Crystals of space group I4/mmm that contain chlorine: formation energy, minimum optical phonon frequency, maximum zone-centre phonon frequency without LO shift and volume per atom

Here we look at 9 crystals of space group I4/mmm that contain chlorine. For each one, PET-OMat-S calculations in UPET 0.3.1 gave the formation energy, minimum optical phonon frequency, maximum zone-centre phonon frequency without LO shift and volume per atom shown in the table.

\begin{tabular}{lrrrr}
\hline
crystal & formation energy (eV/atom) & min. optical phonon at Γ (cm⁻¹) & max. phonon at Γ, no LO shift (cm⁻¹) & volume per atom (Å³) \\
\hline
Ba2CuI2Cl4 & -1.730 & -28 & 300.2 & 35.1 \\
Sr2CuI2Cl4 & -1.648 & -56 & 258.2 & 34.4 \\
Ca2CuI2Cl4 & -1.573 & -69 & 256.7 & 32.9 \\
Tl2CdCl4 & -1.202 & -30 & 225.5 & 31.8 \\
K3Cd2Cl7 & -1.675 & -31 & 238.9 & 30.2 \\
Sc2VS4Cl2 & -1.393 & -87 & 378.4 & 28.6 \\
Ag3AuCl4 & -0.412 & 26 & 173.7 & 22.2 \\
Cu3AuCl4 & -0.239 & -72 & 235.7 & 18.3 \\
Li5BrCl4 & -1.895 & 65 & 358.2 & 17.9 \\
\hline
\end{tabular}

Sc2VS4Cl2 has the highest maximum zone-centre phonon frequency without LO shift, 378.4 cm⁻¹, and Ag3AuCl4 the lowest, 173.7 cm⁻¹. Crystals with a higher formation energy mostly have a lower maximum zone-centre phonon frequency without LO shift. Not every pair follows this. For Sc2VS4Cl2 and K3Cd2Cl7 the formation energy is -1.393 eV/atom and -1.675 eV/atom, and the maximum zone-centre phonon frequency without LO shift is 378.4 cm⁻¹ and 238.9 cm⁻¹, so Sc2VS4Cl2 has the higher formation energy but the higher maximum zone-centre phonon frequency without LO shift.

A negative value in this phonon table marks an imaginary frequency, and an imaginary frequency means the structure is unstable in this form.